## Crystals of two elements: computed density, volume per atom and minimum direct gap

We calculate the density, volume per atom and minimum direct gap of 17 crystals of two elements with PBE+D3(BJ), using CP2K 2026.2, and collect the results in the table below. We take the mean atomic mass directly from the formula, not from the calculations.

| crystal | density (g/cm³) | volume per atom (Å³) | minimum direct gap (eV) | mean atomic mass (u) |
|---|---|---|---|---|
| CeO2 (fluorite) | 7.08 | 13.5 | 2.161 | 57.37 |
| TeO2 (P4_32_12) | 5.96 | 14.8 | 2.485 | 53.20 |
| InTe (P-6m2) | 5.65 | 35.6 | 0.207 | 121.21 |
| GeSe2 (P3_221) | 4.89 | 26.1 | 1.056 | 76.86 |
| MgI2 (CdI2 type) | 4.55 | 33.8 | 3.485 | 92.70 |
| AlSb (wurtzite) | 4.24 | 29.2 | 1.032 | 74.37 |
| CsCl (CsCl type) | 3.97 | 35.2 | 5.210 | 84.18 |
| LiBr (rock salt) | 3.71 | 19.4 | 5.177 | 43.42 |
| SnO2 (R32) | 3.18 | 26.2 | 2.085 | 50.24 |
| CaF2 (fluorite) | 3.14 | 13.8 | 7.425 | 26.02 |
| MgO (P4_2/mnm) | 2.65 | 12.6 | 3.103 | 20.15 |
| Al2S3 (Cc) | 2.41 | 20.7 | 2.899 | 30.03 |
| RbCl (P6_3/mmc) | 2.23 | 45.1 | 4.563 | 60.46 |
| NaS (P-62m) | 2.12 | 21.6 | 1.693 | 27.52 |
| MgS (zinc blende) | 2.06 | 22.8 | 3.256 | 28.18 |
| Li2S (antifluorite) | 1.73 | 14.7 | 4.485 | 15.31 |
| NaH (rock salt) | 1.51 | 13.2 | 4.788 | 12.00 |

The volume per atom spans from 12.6 Å³ for MgO to 45.1 Å³ for RbCl. In most cases a larger volume per atom comes with a higher mean atomic mass. A case that does not fit is the comparison of NaS (volume per atom 21.6 Å³, mean atomic mass 27.52 u) with CeO2 (volume per atom 13.5 Å³, mean atomic mass 57.37 u), where the larger volume per atom is accompanied by a lower mean atomic mass. For the 4 crystals that contain oxygen, the mean volume per atom is 16.8 Å³, compared with 25.5 Å³ for the rest.